**Longitudinal speed of sound, formation energy and elastic constant C12 for a set of crystals that contain hafnium**

Here we list longitudinal speed of sound, formation energy and elastic constant C12 for 8 crystals that contain hafnium. The calculations used SevenNet-0 and were run in SevenNet 0.13.0.

| crystal | longitudinal speed of sound (km/s) | formation energy (eV/atom) | C12 (GPa) |
|---|---|---|---|
| HfVW2N2 (P4mm) | 5.451 | −0.6990 | 274.79 |
| HfNiSn (half-Heusler) | 4.034 | 0.2223 | 99.34 |
| Zr3HfS8 (I-42m) | 5.438 | −1.3913 | 88.64 |
| HfTiC (R3m) | 4.606 | −0.6746 | 91.43 |
| Hf4C3O (R-3m) | 5.364 | −1.4313 | 161.90 |
| HfO2 (rutile) | 5.905 | −3.5682 | 164.22 |
| Hf2Cu3 (P4/nmm) | 3.939 | −0.1398 | 128.87 |
| Hf2PC (P-3m1) | 4.917 | −1.0630 | 100.15 |

Sorting by formation energy roughly reverses the order by longitudinal speed of sound. Crystals with a higher formation energy mostly have a lower longitudinal speed of sound. One exception is HfVW2N2. It has a higher formation energy than Hf4C3O (−0.6990 eV/atom against −1.4313 eV/atom), but its longitudinal speed of sound is higher (5.451 km/s against 5.364 km/s). Among these crystals, the longitudinal speed of sound of HfO2 is highest, at 5.905 km/s. The longitudinal speed of sound of Hf2Cu3 is lowest, at 3.939 km/s.